**Crystals that contain gallium and their calculated minimum optical phonon frequency, maximum zone-centre phonon frequency without LO shift, band gap and volume per atom**

This table gives the minimum optical phonon frequency, maximum zone-centre phonon frequency without LO shift, band gap and volume per atom of 7 crystals that contain gallium as calculated with WC in SIESTA 5.4.2.

| crystal | min. optical phonon at Γ (cm⁻¹) | max. phonon at Γ, no LO shift (cm⁻¹) | band gap (eV) | volume per atom (Å³) |
|---|---|---|---|---|
| GaSb (wurtzite) | 37.23 | 227 | 0.0 | 29.039 |
| GaInAs2 (R3m) | 47.07 | 249 | 0.0 | 26.040 |
| GaIn2SbAs2 (Imm2) | 50.04 | 249 | 0.0 | 28.847 |
| GaInP2 (R3m) | 60.66 | 352 | 0.7 | 23.128 |
| MgGa2P2 (R-3m) | 86.27 | 319 | 0.0 | 19.499 |
| CaGaCuP2 (I-4m2) | 93.06 | 294 | 0.0 | 17.763 |
| GaBPN (P3m1) | 153.13 | 906 | 0.5 | 11.902 |

As a rule, where the volume per atom is larger, the minimum optical phonon frequency is lower. The tendency does not hold for GaIn2SbAs2 compared with GaInAs2. With 28.847 Å³ its volume per atom is larger than the 26.040 Å³ of GaInAs2, while its minimum optical phonon frequency of 50.04 cm⁻¹ is higher than 47.07 cm⁻¹. For the 4 crystals that contain phosphorus, the volume per atom averages 18.073 Å³. The others average 27.975 Å³.